### Calculated band gap, ionisation energy and electron affinity of single layers that contain sulfur

Calculations with PBE0@PBE in GPAW gave the band gap, ionisation energy and electron affinity shown here for 6 single layers that contain sulfur. The crystal structures were relaxed beforehand with rev-vdW-DF2.

| crystal | band gap (eV) | ionisation energy (eV) | electron affinity (eV) |
|---|---|---|---|
| WS2 | 3.1 | 6.277 | 3.21 |
| WMoS4 | 3.0 | 6.385 | 3.39 |
| MoS2 | 3.1 | 6.525 | 3.43 |
| SnPS3 | 3.0 | 6.492 | 3.51 |
| PtSnS4 | 2.7 | 7.088 | 4.34 |
| ZrSeS | 2.3 | 6.662 | 4.38 |

A larger electron affinity mostly goes with a smaller band gap in this set. Against the trend, MoS2, although its electron affinity (3.43 eV) is larger than that of WMoS4 (3.39 eV), has a band gap of 3.1 eV, which is larger than the 3.0 eV of WMoS4.